In this example, GPAW and PBEsol were used to calculate the maximum zone-centre phonon frequency without LO shift, longitudinal speed of sound, band gap and volume per atom for 8 crystals that contain sulfur, and the results are collected in the table below.

\begin{tabular}{lrrrrr}
\hline
crystal & structure & max. phonon at Γ, no LO shift (cm⁻¹) & longitudinal speed of sound (km/s) & band gap (eV) & volume per atom (Å³) \\
\hline
Zn3Cd3Se2S4 & P3m1 & 331 & 4.37 & 1.114 & 22.92 \\
NaIrS2 & P-3m1 & 344 & 4.51 & 1.012 & 17.77 \\
MgGeCS & Pmm2 & 712 & 6.53 & 0.393 & 16.74 \\
BaHfS3 & I4/mcm & 441 & 4.77 & 1.197 & 23.91 \\
BeHgS2 & R3m & 589 & 4.29 & 0.850 & 19.35 \\
Ga4SeC2S & I-4 & 715 & 6.10 & 1.406 & 16.70 \\
ZnBeTeS & Cm & 539 & 4.96 & 1.628 & 20.32 \\
Hg2SeS & P-4m2 & 228 & 3.09 & 0.000 & 27.30 \\
\hline
\end{tabular}

One trend stands out: when the volume per atom is larger, the maximum zone-centre phonon frequency without LO shift is in most cases lower. Exceptions do occur, such as ZnBeTeS compared with NaIrS2. With 20.32 Å³ against 17.77 Å³, ZnBeTeS has the larger volume per atom, but its maximum zone-centre phonon frequency without LO shift (539 cm⁻¹) is higher than that of NaIrS2 (344 cm⁻¹). The highest maximum zone-centre phonon frequency without LO shift belongs to Ga4SeC2S, at 715 cm⁻¹. At the other end sits Hg2SeS, whose maximum zone-centre phonon frequency without LO shift of 228 cm⁻¹ is the lowest in the table.

A general point about PBEsol: its band gaps are usually smaller than those found in measurements.